# Computed effective electron mass and band gap for crystals that contain oxygen

Here are the effective electron mass and band gap of 8 crystals that contain oxygen, as obtained from PBEsol calculations with Quantum ESPRESSO. All geometries come from an earlier relaxation with PBE. The mean atomic mass is given by the composition, so it does not come out of the calculations.

```
crystal            mean atomic mass (u)  electron mass (mₑ)  band gap (eV)
K2ZrB2O6 (R-3m)                    26.1                1.05           3.46
Al3InO6 (R3)                       29.2                0.34           3.41
MgSi2SnO7 (C2)                     28.3                0.44           3.24
BaCaTi2O6 (Amm2)                   36.9                0.78           2.22
Hf2SiPbO8 (I-4m2)                  60.0                0.57           1.91
AlIn3O6 (R3)                       46.7                0.19           1.53
MgZn3O4 (Cm)                       35.6                0.20           1.19
CaSc2CO2 (I4/mmm)                  29.0                0.26           0.58
```

K2ZrB2O6 has the largest band gap in the table at 3.46 eV, and CaSc2CO2 the smallest band gap at 0.58 eV. There is a tendency for the effective electron mass to be larger where the band gap is larger. An exception to this is Al3InO6 compared with BaCaTi2O6. Its band gap is larger (3.41 eV against 2.22 eV), and still its effective electron mass (0.34 mₑ) is smaller than that of BaCaTi2O6 (0.78 mₑ). A close match in band gap does not mean a close effective electron mass. K2ZrB2O6 and Al3InO6 have 3.46 eV and 3.41 eV, but 1.05 mₑ and 0.34 mₑ.

Whether every one of these crystals can actually be made is not something these calculations tell you. Some are known only on paper.